Calculated density, volume per atom and formation energy of crystals of space group I-42d

Listed below are the density, volume per atom and formation energy of 13 crystals of space group I-42d. The numbers come from calculations with PET-MAD-S 1.6 as the method and UPET as the code.

| crystal | density (g/cm³) | volume per atom (Å³) | formation energy (eV/atom) |
|---|---|---|---|
| LiPN2 | 2.95 | 9.3 | -0.99 |
| Ge2SiN4 | 5.12 | 10.6 | -0.49 |
| CuBS2 | 4.08 | 14.1 | -0.48 |
| ScInN2 | 5.16 | 15.1 | -0.98 |
| AgGaS2 | 4.66 | 21.5 | -0.66 |
| MgGeP2 | 2.97 | 22.2 | -0.40 |
| CdGeP2 | 4.56 | 22.5 | -0.17 |
| NaGaS2 | 2.86 | 22.8 | -1.16 |
| CaLa2Se4 | 5.66 | 26.6 | -2.33 |
| LiGaTe2 | 4.60 | 29.9 | -0.76 |
| NaGaTe2 | 4.28 | 33.8 | -0.74 |
| SiTe2 | 4.62 | 34.0 | -0.11 |
| KGaTe2 | 4.17 | 36.2 | -0.84 |

Between the volume per atom and the formation energy, no consistent trend can be seen here. The highest formation energy in this set belongs to SiTe2 (-0.11 eV/atom) and the lowest to CaLa2Se4 (-2.33 eV/atom). The 3 crystals that contain germanium have a mean formation energy of -0.35 eV/atom, the others one of -0.91 eV/atom. CdGeP2 and NaGaS2 have nearly the same volume per atom, 22.5 Å³ and 22.8 Å³, but clearly different formation energy: -0.17 eV/atom against -1.16 eV/atom.